Effective hole mass, band gap and effective electron mass across crystals of space group P4/mmm

So we have 8 crystals of space group P4/mmm. For each, the table shows the effective hole mass, band gap and effective electron mass, calculated with r2SCAN. The code was VASP. Structures first, then these numbers. The structures were relaxed with PBEsol.

| crystal | hole mass (mₑ) | band gap (eV) | electron mass (mₑ) |
|---|---|---|---|
| MgPbF4 | 1.905 | 4.083 | 0.89 |
| ZrTi2Pb3O9 | 0.453 | 1.978 | 0.78 |
| LaYSc2O6 | 0.717 | 3.029 | 0.61 |
| Rb4HCl3 | 2.071 | 3.767 | 0.52 |
| Ba3Hf2SnO9 | 1.346 | 3.398 | 0.46 |
| YScAl2N4 | 0.334 | 0.888 | 0.34 |
| CsPbBrCl2 | 0.186 | 2.014 | 0.22 |
| K2LiBiCl6 | 0.234 | 1.885 | 0.22 |

Put the effective hole mass next to the effective electron mass. Mostly, when one goes up, so does the other. But look at Rb4HCl3 and ZrTi2Pb3O9. Rb4HCl3 has the larger effective hole mass, 2.071 mₑ against 0.453 mₑ. Yet its effective electron mass is smaller: 0.52 mₑ against 0.78 mₑ.